The table below collects the calculated lattice parameter c and volume per atom of 10 crystals of space group P422 that contain tellurium, obtained with PBEsol in VASP. The mean atomic mass is given by the chemical formula alone and was not calculated.

```
crystal      c (Å)  volume per atom (Å³)  mean atomic mass (u)
WSnTe8      7.8174                  32.5                132.33
WGeTe8      7.4886                  30.8                127.73
K3NaIn4Te8  7.2397                  32.5                101.27
KNa3In4Te8  7.1649                  30.9                 99.26
ZrVTe8      6.8912                  28.5                116.30
ZrWTe8      6.8736                  28.9                129.59
ZrMoTe8     6.8705                  28.7                120.80
HfWTe8      6.8566                  28.8                138.31
TaNbTe8     6.7791                  28.7                129.47
TiWTe8      6.7380                  28.0                125.25
```

Broadly, the volume per atom and the lattice parameter c move in the same direction: the larger the one, the larger the other, with some exceptions. For HfWTe8, the volume per atom of 28.8 Å³ exceeds the 28.5 Å³ of ZrVTe8, yet its lattice parameter c is smaller, 6.8566 Å against 6.8912 Å, contrary to the trend. With 7.8174 Å, WSnTe8 has the largest lattice parameter c in the table, and TiWTe8 has the smallest, at 6.7380 Å.